Table of formation energy, mean nearest-neighbour distance, density and band gap for crystals that contain magnesium

Calculations with PBEsol in the unnamed code supplied the formation energy, mean nearest-neighbour distance, density and band gap shown below for 15 crystals that contain magnesium.

```
crystal               formation energy (eV/atom)  mean nearest-neighbour distance (Å)  density (g/cm³)  band gap (eV)
NaMgF3 (Cmcm)                              -3.21                               2.0528              3.1           6.71
La2MgGeO6 (R-3)                            -2.93                               2.0147              6.7           4.40
MgTi2O5 (Cmcm)                             -3.08                               1.8850              3.7           2.83
Mg3ZnTe2Se2 (C2)                           -0.88                               2.5505              4.0           1.95
Mg2MnS3 (I-4m2)                            -1.12                               2.3955              2.6           1.87
MgCdTe2 (P3m1)                             -0.60                               2.7950              4.8           1.29
Mg4Cd4TeSe3S4 (Imm2)                       -0.90                               2.5195              4.1           1.19
Mg4Cd5HgTe10 (C222)                        -0.53                               2.7957              5.2           1.07
YMgGa (P-62m)                              -0.54                               2.8788              4.6           0.00
SrMg2 (P6_3/mmc)                           -0.11                               3.3209              2.5           0.00
CaMg14Zr (P-6m2)                            0.03                               3.1263              2.1           0.00
MgCo6Si6 (P6/mmm)                          -0.56                               2.3385              6.0           0.00
Mg6AuSb (Amm2)                             -0.20                               2.8751              4.5           0.00
Li2Mg2BiAs (Pmm2)                          -0.52                               2.7233              4.8           0.00
MgTi2Se2S2 (C2/m)                          -1.34                               2.4928              4.4           0.00
```

On the whole, the formation energy is higher where the mean nearest-neighbour distance is larger. Compared with MgCo6Si6, Mg4Cd4TeSe3S4 has the larger mean nearest-neighbour distance (2.5195 Å against 2.3385 Å) and yet the lower formation energy (-0.90 eV/atom against -0.56 eV/atom).

Another exception concerns YMgGa and Li2Mg2BiAs. Of the two, YMgGa has the larger mean nearest-neighbour distance, 2.8788 Å as opposed to 2.7233 Å, whereas its formation energy is lower: -0.54 eV/atom for YMgGa and -0.52 eV/atom for Li2Mg2BiAs. The mean nearest-neighbour distance is largest for SrMg2 and smallest for MgTi2O5, the two values being 3.3209 Å and 1.8850 Å.